## Table of Debye temperature, shear modulus and mean nearest-neighbour distance for crystals that contain lanthanum

PET-MAD-S 1.6 calculations in UPET 0.3.1 give the Debye temperature, shear modulus and mean nearest-neighbour distance shown below for 10 crystals that contain lanthanum.

<table>
<tr><th>crystal</th><th>structure</th><th>elastic Debye temperature (K)</th><th>shear modulus (GPa)</th><th>mean nearest-neighbour distance (Å)</th></tr>
<tr><td>LaPt2Sn</td><td>P4/mmm</td><td>120.98</td><td>12.34</td><td>3.0400</td></tr>
<tr><td>Th3LaZn2</td><td>Fmm2</td><td>154.58</td><td>18.97</td><td>3.0638</td></tr>
<tr><td>La4MgZn3</td><td>Im-3m</td><td>172.19</td><td>14.17</td><td>3.2929</td></tr>
<tr><td>SrLaBi</td><td>Imm2</td><td>185.59</td><td>23.03</td><td>3.3709</td></tr>
<tr><td>La2Pd2Bi</td><td>P4/mbm</td><td>186.47</td><td>24.63</td><td>2.9315</td></tr>
<tr><td>La3Pt3Sb4</td><td>I-43d</td><td>202.07</td><td>31.12</td><td>2.8774</td></tr>
<tr><td>La3AlP</td><td>Pm-3m</td><td>244.02</td><td>26.42</td><td>3.0022</td></tr>
<tr><td>La3PbC</td><td>Pm-3m</td><td>249.86</td><td>39.70</td><td>2.8168</td></tr>
<tr><td>LaH2</td><td>fluorite</td><td>352.57</td><td>36.15</td><td>2.4566</td></tr>
<tr><td>LaO</td><td>rock salt</td><td>371.28</td><td>62.79</td><td>2.5747</td></tr>
</table>

Of all entries, LaO has the highest shear modulus, at 62.79 GPa, and LaPt2Sn the lowest, at 12.34 GPa. Broadly, a crystal with a higher Debye temperature also has a higher shear modulus. One case against the tendency is La4MgZn3 versus Th3LaZn2: Debye temperature 172.19 K against 154.58 K, but shear modulus 14.17 GPa against 18.97 GPa, so the shear modulus of La4MgZn3 is lower.